# Computed density and lattice parameter c for crystals of the NiAs type

The table covers 10 crystals of the NiAs type. Each row gives the density and lattice parameter c as calculated with r2SCAN in GPAW.

```
crystal	density (g/cm³)	c (Å)
ZnSe	6.333	6.124
TaC	13.664	5.512
BeTe	5.861	6.030
TaGe	12.558	8.159
LiBi	7.663	5.394
TaS	11.513	6.708
MgSe	4.170	6.418
YTe	6.063	7.532
TlSe	8.618	7.374
CdTe	7.042	7.071
```

For this set, knowing the density tells you little about the lattice parameter c. Averaged over the 3 entries that contain tantalum, the density is 12.578 g/cm³. The remaining crystals average 6.536 g/cm³. The extremes of the density are TaC at 13.664 g/cm³ and MgSe at 4.170 g/cm³.